**Mean nearest-neighbour distance and band gap of crystals that contain sodium**

For 13 crystals that contain sodium, the table gives the mean nearest-neighbour distance and band gap as obtained from r2SCAN+D3(BJ) calculations carried out with GPAW.

| crystal | structure | mean nearest-neighbour distance (Å) | band gap (eV) |
|---|---|---|---|
| KNaTe | P4/nmm | 3.23 | 2.7 |
| CsNaS | P4/nmm | 3.07 | 3.1 |
| NaBr | rock salt | 2.95 | 5.1 |
| Na2Se | antifluorite | 2.91 | 2.7 |
| Na2Ag2TeSe | P4mm | 2.89 | 0.7 |
| K3NaH4 | Pm-3m | 2.71 | 2.7 |
| NaAg3Cl4 | P-43m | 2.59 | 2.2 |
| KNa3H4 | Pm-3m | 2.51 | 3.5 |
| Na3AsS4 | I-43m | 2.43 | 1.9 |
| Na3BSe3 | C2/c | 2.37 | 2.4 |
| NaH | rock salt | 2.37 | 4.5 |
| Na4H3F | Pm-3m | 2.34 | 4.5 |
| Na3PS4 | I-43m | 2.34 | 2.6 |

The band gap ranges from 0.7 eV for Na2Ag2TeSe to 5.1 eV for NaBr. No clear trend links the band gap to the mean nearest-neighbour distance among the entries listed. The 3 crystals that contain selenium have a mean band gap of 1.9 eV, compared with 3.3 eV for the rest.